Set: 6 point defects in crystals that contain germanium. Quantities: distance to the site's neighbours and change in volume per atom. Source: PET-OMAD-S+D3(BJ) calculations in UPET.

```
crystal  crystal structure                                            defect  mean distance to neighbours (Å)  change in volume (%)
Si7Ge6C                 R3                         B-doped, cell of 28 atoms                            2.075                 -2.83
Ge5Sn3                P3m1                        Tl-doped, cell of 32 atoms                            2.594                  0.19
GeC                   P3m1                        Al-doped, cell of 30 atoms                            1.991                  0.35
GeSn3O8               Pmmm                        Sb-doped, cell of 24 atoms                            1.988                  0.50
GeO2              P4_2/mnm  6.25% F, −1.6% biaxial strain in the (001) plane                            2.030                  1.09
Mg2Ge         antifluorite                        Sn-doped, cell of 24 atoms                            2.801                  2.26
```

Sorting by distance to the site's neighbours does not sort the change in volume per atom in any clear way. Of all entries, Sn-doped Mg2Ge shows the largest change in volume per atom, 2.26 %. At the other end is B-doped Si7Ge6C, with -2.83 %.